The mean nearest-neighbour distance, maximum zone-centre phonon frequency without LO shift and density given below were computed for 16 crystals that contain germanium at the MACE-MPA-0 level, with MACE 0.3.16 used for all runs.

```
crystal	structure	mean nearest-neighbour distance (Å)	max. phonon at Γ, no LO shift (cm⁻¹)	density (g/cm³)
Si3GePb2	F222	2.7106	337.58	7.07
NbWSi2Ge2	Amm2	2.6640	330.44	8.89
ZrTa2Si4Ge2	C2	2.6337	344.39	8.44
HoOs2Ge2	I4/mmm	2.6179	258.11	12.72
TiNbGe	P-62m	2.6094	314.43	7.26
HfFe5Ge2Sn2	Cm	2.5410	205.95	8.63
Si3Ge2Sn	P3m1	2.4470	371.12	4.10
Ni4Pt3SiGe3	P3m1	2.4420	329.28	11.09
Fe2SiGe	P-6m2	2.3949	370.30	6.52
TaCoNi3Ge	P3m1	2.3927	286.47	10.91
Si3Ge	Pmn2_1	2.3769	404.38	3.09
HfGeSn2O8	Cmm2	1.9898	750.20	7.22
Ge3Sn3N8	Pm	1.9042	782.68	5.49
SiGe5N8	I-4	1.8248	830.84	5.22
SiGe2C3	Cm	1.7868	795.26	4.79
Si2GeSnO8	C2	1.6737	1042.09	3.10
```

The lowest density is obtained for Si3Ge (3.09 g/cm³) and the highest density for HoOs2Ge2 (12.72 g/cm³). Where a crystal has a higher density than another, its maximum zone-centre phonon frequency without LO shift is in most cases lower. A counterexample is given by SiGe5N8 and Si3Ge. Although SiGe5N8 has the higher density (5.22 g/cm³ against 3.09 g/cm³), a higher maximum zone-centre phonon frequency without LO shift is obtained for it (830.84 cm⁻¹ against 404.38 cm⁻¹). Likewise, for Ni4Pt3SiGe3 and HfFe5Ge2Sn2 the density is higher for Ni4Pt3SiGe3 (11.09 g/cm³ against 8.63 g/cm³), while the maximum zone-centre phonon frequency without LO shift of Ni4Pt3SiGe3 is higher (329.28 cm⁻¹ against 205.95 cm⁻¹). Similar density does not mean similar maximum zone-centre phonon frequency without LO shift here: Si3Ge and Si2GeSnO8 are at 3.09 g/cm³ and 3.10 g/cm³ in density, but at 404.38 cm⁻¹ and 1042.09 cm⁻¹ in maximum zone-centre phonon frequency without LO shift.